Below are density and lattice parameter a of 8 crystals of space group Fmm2 that contain phosphorus. The values come from PBEsol calculations run in Quantum ESPRESSO. The mean atomic mass column comes from the chemical formula, not from the calculations.

```
crystal,density (g/cm³),mean atomic mass (u),a (Å)
Ga6Cu2As3PTe4,5.59,82,8.169
AlGaIn2As2P2,4.66,67,8.113
Al2GaIn5P8,4.21,59,8.073
Al2Ga2AsP3,3.59,45,7.788
CuPd5As2P2,7.69,81,7.674
Al3BAs2P2,3.31,38,7.545
Rb2Ti2Cu2PN3,4.26,47,7.313
AlB3As2P2,3.85,34,6.891
```

Mean atomic mass and lattice parameter a tend to rise together: where mean atomic mass is higher, lattice parameter a is usually larger. CuPd5As2P2 and Al2GaIn5P8 go against this tendency. CuPd5As2P2 has the higher mean atomic mass (81 u against 59 u), yet its lattice parameter a is smaller: 7.674 Å against 8.073 Å. Ga6Cu2As3PTe4 has the largest lattice parameter a, 8.169 Å. AlB3As2P2 has the smallest, 6.891 Å.

Calculations of this kind leave open whether each crystal can be made. Some of them exist only on paper.